Table of maximum atomic spin moment and degree of spin polarisation near the Fermi level for crystals with the Heusler structure

Calculations with LDA, performed in FLEUR MaX-R8.1, yield the maximum atomic spin moment and degree of spin polarisation near the Fermi level of the 11 crystals with the Heusler structure listed below. All calculations use structures relaxed beforehand with PBE. No calculation enters the mean atomic mass, which is given by the formula of each crystal.

| crystal | mean atomic mass (u) | max. spin moment of an atom (μB) | degree of spin polarisation (%) |
|---|---|---|---|
| MnPd2Sb | 97 | 3.9 | 19.21 |
| MnCd2Rh | 96 | 3.7 | 31.57 |
| NbMnRu2 | 87 | 3.3 | 62.60 |
| Li2ErIn | 74 | 2.4 | 91.48 |
| MnNi2Sb | 74 | 3.4 | 7.79 |
| Li2DyIn | 73 | 4.6 | 93.89 |
| FeCoNi2 | 58 | 2.7 | 81.72 |
| NbMn2Al | 57 | 1.1 | 83.29 |
| TiMnCo2 | 55 | 2.9 | 39.18 |
| Zn2FeSi | 54 | 1.6 | 61.52 |
| Mn2FeSi | 48 | 1.9 | 3.12 |

Of all crystals listed, Li2DyIn has the largest maximum atomic spin moment (4.6 μB) and NbMn2Al the smallest (1.1 μB). A larger maximum atomic spin moment goes, as a rule, with a higher mean atomic mass. A counterexample is provided by Li2DyIn and NbMnRu2. The maximum atomic spin moment is 4.6 μB for Li2DyIn and 3.3 μB for NbMnRu2, so that of Li2DyIn is larger. The mean atomic mass is 73 u for Li2DyIn and 87 u for NbMnRu2, so that of Li2DyIn is lower. A mean maximum atomic spin moment of 2.1 μB is found for the 3 crystals that contain iron, and one of 3.2 μB for the rest.